Calculated outward shift of the neighbours and maximum shift of a host atom of point defects in crystals that contain niobium

The values in the table below are the outward shift of the neighbours and maximum shift of a host atom of 10 point defects in crystals that contain niobium, calculated with MACE-MPA-0 using MACE 0.3.16.

```
crystal    crystal structure                                      defect  mean outward shift of neighbours (Å)  max. shift of a host atom (Å)
NbVC2                  P-6m2                Nb vacancy, cell of 35 atoms                                  0.10                          0.234
Nb                       bcc                Nb vacancy, cell of 31 atoms                                 −0.06                          0.064
NbMoGe4               Pmc2_1                Nb vacancy, cell of 23 atoms                                 −0.05                          0.208
TaNbAsP                 Imm2         As-on-Ta antisite, cell of 36 atoms                                  0.02                          0.100
Ta2NbN3                 Amm2         Ta-on-Nb antisite, cell of 30 atoms                                 −0.02                          0.024
Nb2N                   P-31m   N vacancy (site 1 of 2), cell of 26 atoms                                  0.02                          0.020
TiNbCN                   R3m         Ti-on-Nb antisite, cell of 28 atoms                                 −0.03                          0.036
TaNb5C2N4                 Cm  Nb vacancy (site 3 of 5), cell of 23 atoms                                  0.07                          0.137
Ba2ZrNbO6              Fm-3m         Zr-on-Ba antisite, cell of 30 atoms                                 −0.03                          0.543
Ba2LaNbO6               C2/m         Nb-on-La antisite, cell of 40 atoms                                 −0.29                          0.456
```

Sorting the table by maximum shift of a host atom does not bring the outward shift of the neighbours into any recognisable order. The Zr-on-Ba antisite in Ba2ZrNbO6 comes out with the largest maximum shift of a host atom in the table (0.543 Å), and the N vacancy in Nb2N with the smallest maximum shift of a host atom (0.020 Å). If you separate out the 4 crystals that contain nitrogen, their mean maximum shift of a host atom is 0.054 Å, against 0.268 Å for the remaining ones.